### Results: surface energy and work function for films with (001) faces

The table below lists the surface energy and work function of 8 films with (001) faces, which I calculated with AM05 in SIESTA.

| crystal | crystal structure | film | surface energy (J/m²) | work function (eV) |
|---|---|---|---|---|
| NiCu2Sn(001) | Cmcm | 6.5 Å | 1.5 | 4.40 |
| PdBiSb(001) | P-1 | 6.3 Å | 0.4 | 3.76 |
| Al2CuAg2(001) | Immm | 6.8 Å | 1.5 | 4.11 |
| NiSi(001) | P2_13 | 11.3 Å | 1.3 | 4.62 |
| Fe(001) | bcc | 11.2 Å | 3.3 | 3.52 |
| BaPb(001) | Cmcm | 14.4 Å | 0.5 | 2.41 |
| Hf3C2N(001) | I4/mmm | 20.6 Å | 2.0 | 3.14 |
| CaBi2(001) | Cmcm | 9.1 Å | 0.6 | 3.28 |

Of all entries, NiSi(001) comes out with the largest work function (4.62 eV). The smallest work function is that of BaPb(001), at 2.41 eV. The work function and the surface energy do not appear to be related in any clear way here.